**Table: volume per atom and formation energy of crystals of space group P6/mmm that contain germanium**

I've put the volume per atom and formation energy of 10 crystals of space group P6/mmm that contain germanium into the table below. The figures come from PBE calculations run in VASP. Unlike the other values, the mean atomic mass does not depend on the calculations, only on the formula.

| crystal | mean atomic mass (u) | volume per atom (Å³) | formation energy (eV/atom) |
|---|---|---|---|
| Ho2MnGe3 | 100.4 | 20.08 | −0.531 |
| PrNi3Ge2 | 77.0 | 15.79 | −0.481 |
| LuMn6Ge6 | 72.3 | 14.40 | −0.311 |
| HoMn6Ge6 | 71.6 | 14.53 | −0.311 |
| SmMn6Ge6 | 70.4 | 14.77 | −0.288 |
| ScCo6Ge2Sn4 | 78.4 | 15.09 | −0.244 |
| ScCr6Ge6 | 61.0 | 14.09 | −0.193 |
| DyFe6Ge2Sn4 | 86.0 | 16.32 | −0.183 |
| MgFe6Ge6 | 61.2 | 13.61 | −0.157 |
| FeGe | 64.2 | 14.38 | −0.127 |

The table suggests that the mean atomic mass tends to be higher in crystals whose volume per atom is larger, at least as a rule. The trend breaks down for SmMn6Ge6 and LuMn6Ge6. Although SmMn6Ge6 has the larger volume per atom of the two (14.77 Å³ and 14.40 Å³), its mean atomic mass is lower than that of LuMn6Ge6 (70.4 u and 72.3 u). Of all the crystals here, Ho2MnGe3 has the largest volume per atom (20.08 Å³) and MgFe6Ge6 the smallest (13.61 Å³).